### Net spin moment per atom and formation energy for crystals of space group P6_3/mmc that contain oxygen

VASP calculations with PBE give the net spin moment per atom and formation energy listed here for 9 crystals of space group P6_3/mmc that contain oxygen. The mean atomic mass follows directly from the composition and was not calculated.

| crystal | mean atomic mass (u) | net moment per atom (μB) | formation energy (eV/atom) |
|---|---|---|---|
| In2Cu2O5 | 49 | 0.2 | -0.9415 |
| InFeO3 | 44 | 0.9 | -1.3512 |
| KBa3Ru2O9 | 53 | 0.3 | -1.8320 |
| Ba3NaRu2O9 | 52 | 0.3 | -1.8833 |
| Ba3LaRu2O9 | 60 | 0.2 | -2.2036 |
| BaMnO3 | 48 | 0.6 | -2.2598 |
| SrMnO3 | 38 | 0.6 | -2.3003 |
| YMnO3 | 38 | 0.8 | -2.6751 |
| YVO3 | 38 | 0.4 | -2.8742 |

Mean net spin moment per atom: 0.3 μB for the 3 crystals that contain ruthenium, 0.6 μB for the rest. Crystals with a higher mean atomic mass mostly have a smaller net spin moment per atom. InFeO3 does not fit this trend. Its mean atomic mass is higher than that of SrMnO3 (44 u against 38 u), yet its net spin moment per atom is larger (0.9 μB against 0.6 μB).